### Band gap and energy above the bulk of sheets that contain selenium

The table lists band gap and energy above the bulk for 12 sheets that contain selenium. All values were calculated with rev-vdW-DF2 in Quantum ESPRESSO.

| crystal | form | band gap (eV) | energy above the bulk (J/m²) |
|---|---|---|---|
| GeSnSeS | 3 layers | 0.7 | 0.55 |
| Ge4Se3S | 2 layers | 1.1 | 0.51 |
| Ge3SnSe4 | single layer | 1.1 | 0.45 |
| SnPbSe3 | 3 layers | 0.0 | 0.41 |
| GeBiSbSe4 | 2 layers | 0.0 | 0.39 |
| PtMoSnSe6 | single layer | 0.4 | 0.38 |
| SnBiSbSe4 | 2 layers | 0.3 | 0.36 |
| WSeS | single layer | 1.7 | 0.35 |
| HfPtSe2S2 | single layer | 0.5 | 0.34 |
| HfTeSe | 3 layers | 0.0 | 0.34 |
| AgBiP2Se6 | single layer | 1.4 | 0.28 |
| PtSnP2Se6 | single layer | 1.0 | 0.24 |

For these crystals, the energy above the bulk and the band gap appear unrelated. Mean energy above the bulk: 0.48 J/m² for the 4 crystals that contain germanium, 0.34 J/m² for the rest.